Results for crystals of three elements: formation energy and effective hole mass

The table lists formation energy and effective hole mass for 16 crystals of three elements, calculated with PBEsol in VASP.

| crystal | structure | formation energy (eV/atom) | hole mass (mₑ) |
|---|---|---|---|
| HfGeO4 | I-4m2 | -2.62 | 3.711 |
| MgRh2O4 | spinel | -1.36 | 2.778 |
| BaSrO4 | Cmmm | -1.99 | 2.513 |
| SrSO3 | P2_1/m | -2.31 | 2.148 |
| Sc3Ga5N8 | I-4m2 | -0.95 | 1.511 |
| Y3Sn6N11 | P4bm | -0.23 | 1.357 |
| Ta2Pb3O8 | C2 | -2.06 | 1.259 |
| TiCdN2 | I-42d | -0.76 | 0.914 |
| Na3AsSe4 | I-43m | -0.68 | 0.726 |
| Ba3Y2S6 | I4/mmm | -2.06 | 0.644 |
| PtAsN | P2_13 | -0.04 | 0.402 |
| Zn3SeS2 | I-4m2 | -0.76 | 0.320 |
| MgZnTe2 | P6_3mc | -0.59 | 0.280 |
| Cd3SeS2 | P31m | -0.60 | 0.262 |
| Cd6TeSe5 | R3 | -0.52 | 0.163 |
| Si6Ge7Sn | R3 | 0.03 | 0.126 |

In most cases a higher formation energy comes with a smaller effective hole mass. Not every pair follows this. For Y3Sn6N11 the formation energy is -0.23 eV/atom, for Zn3SeS2 it is -0.76 eV/atom, yet the effective hole mass of Y3Sn6N11, at 1.357 mₑ, is larger than the 0.320 mₑ of Zn3SeS2.